For 9 crystals that contain zinc, the maximum atomic spin moment and band gap were obtained from LAK calculations carried out in VASP, and the results are compiled below. Prior to these calculations, all structures were relaxed with r2SCAN. The mean atomic mass is not a calculated result but follows directly from the chemical formula.

| crystal | max. spin moment of an atom (μB) | mean atomic mass (u) | band gap (eV) |
|---|---|---|---|
| Zn5CuO6 (P3m1) | 0.7 | 40.5 | 0.0 |
| Sc2Zn4FeGe2 (I4/mmm) | 2.7 | 61.4 | 0.0 |
| Zn4CuO5 (I-4m2) | 0.6 | 40.5 | 0.0 |
| V3Zn (Cu3Au type) | 0.6 | 54.6 | 0.0 |
| ZnCu2O4 (spinel) | 1.0 | 36.6 | 0.6 |
| ZnFe4NiO8 (R3m) | 4.2 | 34.0 | 0.9 |
| MgV2ZnF10 (C2) | 1.9 | 27.3 | 1.2 |
| MgZnCo2F10 (C2) | 3.3 | 28.4 | 1.4 |
| MgZnFe2F10 (C2) | 4.3 | 28.0 | 2.5 |

The mean maximum atomic spin moment is 3.7 μB for the 3 members that contain iron and 1.3 μB for the remainder of the set. As a general tendency, crystals whose maximum atomic spin moment is larger also have a larger band gap. One counterexample is found in Sc2Zn4FeGe2, whose maximum atomic spin moment is larger than that of ZnCu2O4 (2.7 μB against 1.0 μB) while its band gap is smaller (0.0 eV against 0.6 eV).